Each row holds one of 13 crystals with the half-Heusler structure. The columns give Fermi velocity and volume per atom. The values come from calculations with LDA in CP2K.

\begin{tabular}{lrr}
\hline
crystal & mean Fermi velocity (×10⁵ m/s) & volume per atom (Å³) \\
\hline
MnCoS & 2.5 & 12.363 \\
MnCoSe & 2.9 & 13.757 \\
MgNiP & 5.8 & 13.981 \\
MgNiAs & 5.9 & 15.226 \\
FeNiSb & 1.8 & 15.623 \\
MnCoTe & 4.6 & 15.845 \\
MnNiSb & 8.3 & 16.026 \\
ZnNiSb & 8.6 & 16.349 \\
MgNiSb & 7.0 & 17.823 \\
MgNiBi & 6.8 & 19.279 \\
NiSnSb & 6.8 & 20.046 \\
MgAgSb & 7.5 & 22.402 \\
MgAgBi & 8.6 & 23.935 \\
\hline
\end{tabular}

The volume per atom is largest for MgAgBi (23.935 Å³). It is smallest for MnCoS (12.363 Å³). Where the Fermi velocity is higher, the volume per atom is usually larger too. One exception is MnNiSb. Its Fermi velocity of 8.3 ×10⁵ m/s exceeds the 6.8 ×10⁵ m/s of NiSnSb. Its volume per atom, 16.026 Å³, is nevertheless smaller than the 20.046 Å³ of NiSnSb. Volumes from LDA tend to be slightly too small. The resulting densities are slightly too high.